For 12 crystals of space group R-3m, the following table gives the degree of spin polarisation near the Fermi level, net spin moment per atom and density of states near the Fermi level as calculated with PBEsol in FLEUR. The atomic positions and cell shapes were relaxed in advance, using PBE.

```
crystal   degree of spin polarisation (%)  net moment per atom (μB)  DOS within 0.2 eV of the Fermi level (states/eV per atom)
GaFe3Bi                              3.88                       1.3                                                        0.6
Mn2NF                                7.71                       1.5                                                        0.5
GdYAs2                              19.51                       1.7                                                        0.1
GdYP2                               21.78                       1.7                                                        0.1
Zr2FeCo3                            26.24                       0.5                                                        1.1
Fe4Pt                               52.89                       2.3                                                        0.8
VCdN2                               59.78                       0.2                                                        0.5
Fe4Ni                               61.80                       2.2                                                        1.0
Fe4Pd                               64.01                       2.2                                                        0.9
CoCu                                64.62                       0.8                                                        1.0
Co2NiCu                             68.15                       1.0                                                        1.0
Ni3Pd2                              76.71                       0.5                                                        1.7
```

If you sort the crystals by density of states near the Fermi level, the degree of spin polarisation near the Fermi level generally climbs along with it, if not at every single step. Zr2FeCo3 goes against this: its density of states near the Fermi level is higher than that of Fe4Pd (1.1 states/eV per atom against 0.9 states/eV per atom), yet its degree of spin polarisation near the Fermi level is lower (26.24 % against 64.01 %). The degree of spin polarisation near the Fermi level ranges from 3.88 % for GaFe3Bi up to 76.71 % for Ni3Pd2.